## Crystals of space group P2_1/m compared by band gaps

PBE calculations in VASP 6.6.1 gave the band gaps listed here for 6 crystals of space group P2_1/m. The crystal structures were relaxed beforehand with r2SCAN. The mean atomic mass follows directly from the formula.

\begin{tabular}{lrr}
\hline
crystal & band gap (eV) & mean atomic mass (u) \\
\hline
Pd4SiGe3 & 0.000 & 84.0 \\
HfNbCN & 0.000 & 74.4 \\
GeSn2N4 & 0.599 & 52.3 \\
Ge2SnN4 & 1.215 & 45.7 \\
YAl2N3 & 1.556 & 30.8 \\
Y2O3 & 2.830 & 45.2 \\
\hline
\end{tabular}

The mean atomic mass mostly falls as the band gap rises: a larger band gap tends to come with a lower mean atomic mass. Y2O3 goes against this: its band gap is larger than that of YAl2N3 (2.830 eV against 1.556 eV), yet its mean atomic mass is higher (45.2 u against 30.8 u).